This table contains calculated values of the effective hole mass and mean nearest-neighbour distance for 19 crystals of two elements. The calculations were made with LDA in SIESTA. Values of the mean atomic mass derive from the formula rather than from the calculations.

```
crystal	structure	hole mass (mₑ)	mean nearest-neighbour distance (Å)	mean atomic mass (u)
SrTe	rock salt	0.3	3.27	107.61
Mg2Ge	antifluorite	0.2	2.74	40.41
AgCl	rock salt	0.6	2.69	71.66
NaAs	P2_12_12_1	0.6	2.68	48.96
CdS	zinc blende	0.3	2.50	72.23
AlAs	zinc blende	0.2	2.45	50.95
GaAs	zinc blende	0.1	2.44	72.32
MgS	P6_3mc	0.7	2.44	28.18
IrAs2	P2_1/c	0.5	2.44	114.02
Si7Sn	I-42m	0.2	2.38	39.41
CaF2	fluorite	1.8	2.31	26.02
ZnS	R3m	0.4	2.31	48.72
ZrO2	fluorite	0.7	2.18	41.07
MgO	rock salt	0.8	2.09	20.15
SnO2	P4_2/nmc	1.0	2.06	50.24
Ga2O3	R-3c	1.4	1.92	37.49
Ta2O5	C2/c	3.9	1.89	63.13
SiC	P6_3/mmc	0.6	1.78	20.05
Al2O3	C2/m	3.5	1.77	20.39
```

Ta2O5 has the largest effective hole mass of the table, 3.9 mₑ, and GaAs the smallest, 0.1 mₑ. A tendency is seen for the mean nearest-neighbour distance to be smaller in crystals whose effective hole mass is larger. An exception is AgCl: its effective hole mass is larger than that of Si7Sn (0.6 mₑ against 0.2 mₑ), yet its mean nearest-neighbour distance is larger (2.69 Å against 2.38 Å). Averaged over the 6 crystals that contain oxygen, the effective hole mass is 1.9 mₑ. Over the other crystals it is 0.5 mₑ.